Computed formation energy and net spin moment per atom of selected crystals of three elements

The table lists the formation energy and net spin moment per atom of 15 crystals of three elements, calculated with PBE+U in VASP 6.6.1.

<table>
<tr><th>crystal</th><th>structure</th><th>formation energy (eV/atom)</th><th>net moment per atom (μB)</th></tr>
<tr><td>VTl5O4</td><td>Pmn2_1</td><td>-1.24</td><td>0.000</td></tr>
<tr><td>LuV3O9</td><td>P2_1/m</td><td>-2.64</td><td>0.000</td></tr>
<tr><td>Rb3CoF6</td><td>I4/mmm</td><td>-2.74</td><td>0.000</td></tr>
<tr><td>Ca3Cr2O7</td><td>Cmc2_1</td><td>-2.75</td><td>0.000</td></tr>
<tr><td>Li5V2F13</td><td>C2/m</td><td>-3.06</td><td>0.100</td></tr>
<tr><td>TiFe5O8</td><td>R-3m</td><td>-2.01</td><td>0.143</td></tr>
<tr><td>V2AgO4</td><td>Pmma</td><td>-2.03</td><td>0.429</td></tr>
<tr><td>Mn3SO6</td><td>R3</td><td>-1.69</td><td>0.500</td></tr>
<tr><td>Mn6Ag3O13</td><td>C2/m</td><td>-1.45</td><td>0.864</td></tr>
<tr><td>LiCr8O13</td><td>R-3</td><td>-2.18</td><td>1.045</td></tr>
<tr><td>Gd3Sc8Ru4</td><td>Fm-3m</td><td>-0.29</td><td>1.494</td></tr>
<tr><td>Eu2AlHg6</td><td>C2/m</td><td>-0.29</td><td>1.598</td></tr>
<tr><td>Eu4Ir7As6</td><td>Im-3m</td><td>-0.54</td><td>1.616</td></tr>
<tr><td>EuPt2C</td><td>P6_222</td><td>-0.30</td><td>1.749</td></tr>
<tr><td>Eu8Al3Co</td><td>P6_3mc</td><td>-0.02</td><td>4.883</td></tr>
</table>

The mean net spin moment per atom is 2.462 μB for the 4 crystals that contain europium and 0.416 μB for all other crystals in the table. The net spin moment per atom and the formation energy tend to increase together: crystals with a larger net spin moment per atom mostly have a higher formation energy. One exception is LiCr8O13. Its net spin moment per atom is larger than that of VTl5O4 (1.045 μB against 0.000 μB), but its formation energy, -2.18 eV/atom, is lower than that of VTl5O4, -1.24 eV/atom.